**Band gaps for crystals of three elements**

We calculated band gaps for 12 crystals of three elements. The method was rMGGAC. The program was VASP. The results are listed below. Before these calculations, all structures had been relaxed with HSE06. The mean atomic mass is not a result of the calculations. It follows from the formula.

| crystal | mean atomic mass (u) | band gap (eV) |
|---|---|---|
| MgCdS2 (P-4m2) | 50.2 | 3.234 |
| GeSn4Te5 (I4) | 118.5 | 0.644 |
| CdGeP2 (I-42d) | 61.7 | 1.990 |
| Mg2CdS3 (Cc) | 42.9 | 3.690 |
| AgGaS2 (I-42d) | 60.4 | 2.259 |
| MgCdTe2 (P-4m2) | 98.0 | 2.869 |
| AlGa2N3 (P3m1) | 34.7 | 3.246 |
| B2AsP (P-4m2) | 31.9 | 1.243 |
| MgSiP2 (I-42d) | 28.6 | 1.956 |
| CsRbS (P4/nmm) | 83.5 | 3.008 |
| LaAlO3 (R-3c) | 42.8 | 4.605 |
| B2SbAs (P-4m2) | 54.6 | 0.908 |

No clear trend links band gap and mean atomic mass in these data. The band gap ranges from 0.644 eV for GeSn4Te5 to 4.605 eV for LaAlO3.